# Crystals of space group I-42m: band gap, mean nearest-neighbour distance and density

The band gap, mean nearest-neighbour distance and density of 9 crystals of space group I-42m in this table come from HSE06 calculations in the unnamed code.

| crystal | band gap (eV) | mean nearest-neighbour distance (Å) | density (g/cm³) |
|---|---|---|---|
| Al4CN2O | 3.01 | 1.905 | 3.162 |
| NaZn2AlTe4 | 2.10 | 2.682 | 4.553 |
| MgAg2SiSe4 | 1.78 | 2.421 | 4.777 |
| Zn2GaCuTe4 | 1.68 | 2.623 | 5.674 |
| ZnAg2SnS4 | 1.40 | 2.426 | 4.719 |
| CdCu2GeTe4 | 0.75 | 2.628 | 5.907 |
| Li2HgPbTe4 | 0.64 | 2.763 | 5.771 |
| Ba6AlGaO10 | 0.00 | 2.198 | 5.866 |
| AlCu2AgTe4 | 0.00 | 2.600 | 5.757 |

For Zn2GaCuTe4 and AlCu2AgTe4 the density is close, 5.674 g/cm³ and 5.757 g/cm³, while the band gap is clearly apart, 1.68 eV and 0.00 eV. A smaller band gap is mostly found in crystals whose density is higher. Compare CdCu2GeTe4 and AlCu2AgTe4: the density is higher for CdCu2GeTe4 (5.907 g/cm³, against 5.757 g/cm³), but the band gap is larger (0.75 eV, against 0.00 eV).